# Calculated longitudinal speed of sound, transverse speed of sound and band gap of crystals that contain oxygen

My calculations with vdW-DF-C09 in SIESTA gave the longitudinal speed of sound, transverse speed of sound and band gap of the 6 crystals that contain oxygen shown in the table.

\begin{tabular}{lrrrr}
\hline
crystal & structure & longitudinal speed of sound (km/s) & transverse speed of sound (km/s) & band gap (eV) \\
\hline
Sr2SiO4 & I4/mmm & 6.97 & 4.063 & 4.234 \\
YGaO3 & cubic perovskite & 7.41 & 4.208 & 2.731 \\
ZnCuO2 & P4/mmm & 6.60 & 3.241 & 0.000 \\
WSO2 & P4/mmm & 7.06 & 3.862 & 0.000 \\
TiO2 & Pa-3 & 9.47 & 4.878 & 1.444 \\
ZnCu3O4 & Pm-3m & 6.28 & 2.906 & 0.000 \\
\hline
\end{tabular}

Crystals with a larger band gap mostly have a higher transverse speed of sound as well, though this is a tendency and not a strict rule. An example that breaks the pattern is Sr2SiO4 compared with TiO2. Its band gap (4.234 eV) is larger than that of TiO2 (1.444 eV), and still its transverse speed of sound (4.063 km/s) is lower than the 4.878 km/s of TiO2.